Calculated formation energy and lattice parameter a for crystals of space group Pm-3m that contain phosphorus

This table holds calculated formation energy and lattice parameter a for 7 crystals of space group Pm-3m that contain phosphorus. The method is r2SCAN, and the program is VASP.

```
crystal  formation energy (eV/atom)   a (Å)
Ca3PCl3                       −2.30  5.6868
Sc4AsP3                       −1.67  5.3650
Y3InP4                        −1.37  5.6643
Y3AlP4                        −1.35  5.5884
Y3GaP4                        −1.28  5.6136
Y3TlP4                        −1.26  5.7007
GaIn3P4                       −0.04  5.4182
```

No clear link between the formation energy and the lattice parameter a shows up in these rows. Down one group of the periodic table: Y3AlP4 5.5884 Å, Y3GaP4 5.6136 Å, Y3InP4 5.6643 Å, Y3TlP4 5.7007 Å. The lattice parameter a goes up at each step. The lattice parameter a ranges from 5.3650 Å for Sc4AsP3 up to 5.7007 Å for Y3TlP4. The 4 crystals that contain yttrium have a mean lattice parameter a of 5.6418 Å. The others average 5.4900 Å.